This table holds defect formation energy and maximum gap near the Fermi level for 12 point defects in crystals that contain silicon, all calculated in GPAW at the PBEsol level.

| crystal | crystal structure | defect | defect formation energy (eV) | max. gap near the Fermi level (eV) |
|---|---|---|---|---|
| MgZnSi2N4 | P2_1 | Mg-on-Zn antisite, cell of 32 atoms | −1.5 | 3.7 |
| ZnSiO3 | C2/m | O vacancy (site 2 of 3), cell of 29 atoms | 5.0 | 3.2 |
| SiGeO4 | P-42_1m | H interstitial, cell of 25 atoms | 2.7 | 3.0 |
| MgSiO3 | Pnma | O vacancy (3-fold site), cell of 39 atoms | 6.4 | 2.8 |
| SiGe5N8 | Pm | Si-on-Ge antisite (site 1 of 5), cell of 28 atoms | −2.5 | 2.6 |
| SnSiO4 | P-42_1m | O vacancy (4-fold site), cell of 23 atoms | 4.0 | 2.5 |
| Mg2SiSnN4 | I-4 | Si-on-Sn antisite, cell of 32 atoms | −2.8 | 2.3 |
| La2Ti2SiO9 | C2/m | Si interstitial, cell of 29 atoms | 2.9 | 1.8 |
| MgSiAs2 | I-42d | Si interstitial, cell of 33 atoms | 2.7 | 0.7 |
| Si3Ge5 | Pmm2 | Si interstitial, cell of 33 atoms | 3.4 | 0.4 |
| SiGe | P3m1 | Si-on-Ge antisite (next to 3 Ge and 1 Si), cell of 32 atoms | −0.1 | 0.3 |
| Si3Ge | P-4m2 | Ge-on-Si antisite (next to 4 Si), cell of 32 atoms | 0.1 | 0.3 |

The 3 crystals that contain nitrogen have a mean maximum gap near the Fermi level of 2.9 eV. The others average 1.7 eV. No clear link between maximum gap near the Fermi level and defect formation energy appears in these data.

All defects are neutral. Their energies refer to atoms exchanged with the pure elements.